UPET was used to compute the density and lattice parameter a of 8 crystals with the cubic perovskite structure with PET-OMAD-S. The table collects the results. The mean atomic mass is simply worked out from the chemical formula, not from the calculations.

| crystal | density (g/cm³) | a (Å) | mean atomic mass (u) |
|---|---|---|---|
| CsGeI3 | 4.909 | 5.83 | 117 |
| TaAgO3 | 9.062 | 3.95 | 67 |
| TiPbS3 | 5.603 | 4.70 | 70 |
| KCaF3 | 2.643 | 4.41 | 27 |
| RbCaF3 | 3.473 | 4.44 | 37 |
| CsCaF3 | 4.218 | 4.49 | 46 |
| NaMgF3 | 2.896 | 3.91 | 21 |
| CsSnCl3 | 3.557 | 5.51 | 72 |

Sort the crystals by mean atomic mass, and the density mostly climbs along with it. Not every crystal fits. CsGeI3 has a higher mean atomic mass than TaAgO3, 117 u against 67 u. Yet its density is lower, 4.909 g/cm³ against 9.062 g/cm³. The volume per atom of CsGeI3 is 39.7 Å³. For TaAgO3 it is 12.3 Å³. This is why CsGeI3 ends up less dense than TaAgO3, even though its atoms weigh more. The 4 crystals that contain fluorine have a mean density of 3.308 g/cm³. The others average 5.783 g/cm³. At the top for density stands TaAgO3, with 9.062 g/cm³. At the bottom stands KCaF3, with 2.643 g/cm³. Look at KCaF3 2.643 g/cm³, RbCaF3 3.473 g/cm³, CsCaF3 4.218 g/cm³. Only one element changes, down a single group, and the density goes up every time.